## Calculated Grüneisen parameter, volume per atom, longitudinal speed of sound and transverse speed of sound for crystals of three elements

Entries: 9 crystals of three elements. For each, Grüneisen parameter, volume per atom, longitudinal speed of sound and transverse speed of sound as calculated with PET-OMAD-S (UPET).

\begin{tabular}{lrrrr}
\hline
crystal & Grüneisen parameter at 300 K & volume per atom (Å³) & longitudinal speed of sound (km/s) & transverse speed of sound (km/s) \\
\hline
ZrSiSe (P4/nmm) & 1.460 & 17.954 & 5.786 & 3.43 \\
ZrNiSi (Pnma) & 1.625 & 14.589 & 6.513 & 3.74 \\
AlCuRu (half-Heusler) & 2.077 & 14.671 & 5.072 & 1.60 \\
Mg4AgAu3 (Im-3m) & 2.293 & 17.306 & 3.587 & 1.81 \\
Co3IrSi4 (R3) & 1.992 & 11.283 & 6.420 & 3.34 \\
MgZn3O4 (Cm) & 0.497 & 11.836 & 6.153 & 2.83 \\
Na4IBr3 (Pm-3m) & 1.673 & 27.979 & 3.188 & 1.81 \\
ScAuSn (half-Heusler) & 1.771 & 21.999 & 4.096 & 2.19 \\
CuPdSb2 (P-3m1) & 1.991 & 19.537 & 3.934 & 1.83 \\
\hline
\end{tabular}

ZrNiSi has the highest longitudinal speed of sound in the table, 6.513 km/s. Na4IBr3 has the lowest, 3.188 km/s. In most rows a larger volume per atom goes with a lower longitudinal speed of sound. Counterexample: volume per atom of ScAuSn is larger than that of Mg4AgAu3 (21.999 Å³, 17.306 Å³), yet the longitudinal speed of sound of ScAuSn is higher (4.096 km/s, 3.587 km/s). ZrNiSi and AlCuRu match closely in volume per atom (14.589 Å³ vs 14.671 Å³) while differing in longitudinal speed of sound (6.513 km/s vs 5.072 km/s).